# The change in volume per atom and maximum atomic spin moment of point defects in crystals that contain nitrogen

Calculations with PBEsol in Quantum ESPRESSO provided the change in volume per atom and maximum atomic spin moment of 7 point defects in crystals that contain nitrogen, which are listed in the table below.

| crystal | crystal structure | defect | change in volume (%) | max. spin moment of an atom (μB) |
|---|---|---|---|---|
| Ti3CrN4 | Pm-3m | 25% Cl | 16.3 | 2.469 |
| Ge2SiN4 | I-42d | 25% In | 7.0 | 0.136 |
| TiWCN | P3m1 | 25% Zr | 2.9 | 0.012 |
| Si3N4 | P6_3/m | 6.25% C | 1.4 | 0.362 |
| AlGa5N6 | R3 | 10% Fe | 0.1 | 3.429 |
| Li3N | P6/mmm | Ni-doped, cell of 32 atoms | -1.7 | 0.735 |
| Ba2H3NO6 | P-62m | La-doped, cell of 24 atoms | -7.0 | 0.160 |

With 16.3 %, the change in volume per atom of Ti3CrN4 with 25% Cl is the largest in the table. That of La-doped Ba2H3NO6, -7.0 %, is the smallest. The maximum atomic spin moment and the change in volume per atom show no clear relation in this table.